Calculated maximum zone-centre phonon frequency without LO shift, mean nearest-neighbour distance and minimum optical phonon frequency of crystals that contain germanium

The table below lists the maximum zone-centre phonon frequency without LO shift, mean nearest-neighbour distance and minimum optical phonon frequency of 20 crystals that contain germanium, all calculated with SevenNet-l3i5+D3(BJ) in SevenNet.

```
crystal,structure,"max. phonon at Γ, no LO shift (cm⁻¹)",mean nearest-neighbour distance (Å),min. optical phonon at Γ (cm⁻¹)
ZrSi2GeO8,Imm2,902,1.8109,-220.41
Mg2GeSnO6,R3,698,1.9636,198.60
Cd4SiGeO8,P2/m,720,1.9934,76.64
Ti2SiGeO8,I-4m2,956,1.7398,125.81
ZrSi4GeN8,Pm,1032,1.7613,58.68
Na2GeO2,P2_12_12_1,675,2.0405,58.97
SiGeO4,Cmmm,873,1.8086,182.95
Mg2TiGeO6,R3,693,1.9074,186.99
CdAg2GeSe4,I-42m,260,2.4902,18.04
BaHfGe2O7,Imma,828,1.9904,-119.96
Al4GeO8,C2/m,874,1.8042,162.29
Cu2GeSnO6,R3,627,1.9576,97.06
HfSi2GeO8,Imm2,908,1.8081,-176.48
Zr2GeO6,P-3m1,604,2.1114,-162.64
CdCu2GeSe4,I-42m,259,2.4308,39.59
Hf2NiPtGe2,P-4m2,245,2.5455,88.46
GeO2,rutile,813,1.8945,146.36
HfGe5N8,R-3m,793,1.9445,72.68
Zr2NiPtGe2,P-4m2,237,2.5640,99.77
HfSi2GeO8,I-4m2,1068,1.7005,-109.55
```

The mean nearest-neighbour distance is largest for Zr2NiPtGe2 (2.5640 Å) and smallest for HfSi2GeO8 (I-4m2) (1.7005 Å). Crystals with a higher maximum zone-centre phonon frequency without LO shift mostly show a smaller mean nearest-neighbour distance, even if a few do not follow this pattern. A counterexample is provided by BaHfGe2O7 and Mg2TiGeO6. With a maximum zone-centre phonon frequency without LO shift of 828 cm⁻¹, BaHfGe2O7 lies above Mg2TiGeO6 at 693 cm⁻¹, but its mean nearest-neighbour distance, at 1.9904 Å, is larger than the 1.9074 Å found for Mg2TiGeO6. Where the table lists a negative frequency, the mode is in fact imaginary. Such a mode indicates that the structure is not stable in this form.